The table collects the calculated density of states near the Fermi level, change in volume per atom and distance to the site's neighbours of 7 point defects in crystals that contain silicon, obtained with PBEsol as implemented in the unnamed code.

| crystal | crystal structure | defect | DOS within 0.4 eV of the Fermi level (states/eV per atom) | change in volume (%) | mean distance to neighbours (Å) |
|---|---|---|---|---|---|
| CoCuSi2 | Pmc2_1 | 25% Pt | 0.32 | 4.10 | 2.443 |
| NiSi | P2_13 | Sb-doped, cell of 32 atoms | 0.39 | 3.42 | 2.571 |
| TaV2MoSi4 | Pmm2 | 12.5% Zr | 0.62 | 2.40 | 2.835 |
| TiSi2 | Fddd | 6.25% Mg | 0.36 | 0.86 | 2.754 |
| Hf5Si3 | P6_3/mcm | Ga-doped, cell of 32 atoms | 0.48 | 0.47 | 2.885 |
| AlCo2Si2 | P-3m1 | Fe-doped, cell of 45 atoms | 0.38 | 0.08 | 2.444 |
| Si7Ge4C | Cm | 25% Ga | 0.16 | -0.40 | 2.385 |

In most cases, the density of states near the Fermi level is higher where the distance to the site's neighbours is larger. Counter to the trend, TiSi2 with 6.25% Mg shows a density of states near the Fermi level of 0.36 states/eV per atom, which is lower than the 0.39 states/eV per atom found for Sb-doped NiSi, even though TiSi2 with 6.25% Mg has the larger distance to the site's neighbours (2.754 Å against 2.571 Å).